Table of mean nearest-neighbour distance and surface energy for films that contain iron

The table lists the mean nearest-neighbour distance and surface energy of 12 films that contain iron, calculated with PET-OMat-S in UPET.

| crystal | crystal structure | film | mean nearest-neighbour distance (Å) | surface energy (J/m²) |
|---|---|---|---|---|
| FeB(001) | Cmcm | 7.4 Å | 1.940 | 3.0 |
| FeP(100) | Pnma | 10.2 Å | 2.236 | 2.3 |
| FeSi(001) | P2_13 | 8.9 Å | 2.300 | 2.2 |
| ScTaFe2(110) | Heusler | 6.4 Å | 2.586 | 2.2 |
| Fe2Co3Ni(110) | Pmm2 | 6.0 Å | 2.452 | 2.1 |
| Fe2CoPd(110) | P4/mmm | 7.8 Å | 2.464 | 2.0 |
| VFeSi2(100) | P2_1 | 4.6 Å | 2.329 | 1.8 |
| FeCo2Si6(10-10) | P-3m1 | 6.5 Å | 2.292 | 1.7 |
| VFeSb(110) | half-Heusler | 4.0 Å | 2.331 | 1.5 |
| FePtSi4(11-20) | R-3m | 5.7 Å | 2.310 | 1.4 |
| NaFeO2(11-20) | R-3m | 7.6 Å | 2.062 | 1.2 |
| MnFeGe4(100) | I422 | 5.8 Å | 2.482 | 1.1 |

The mean nearest-neighbour distance does not follow the surface energy in any evident way in this table. The mean nearest-neighbour distance ranges from 1.940 Å for FeB(001) to 2.586 Å for ScTaFe2(110).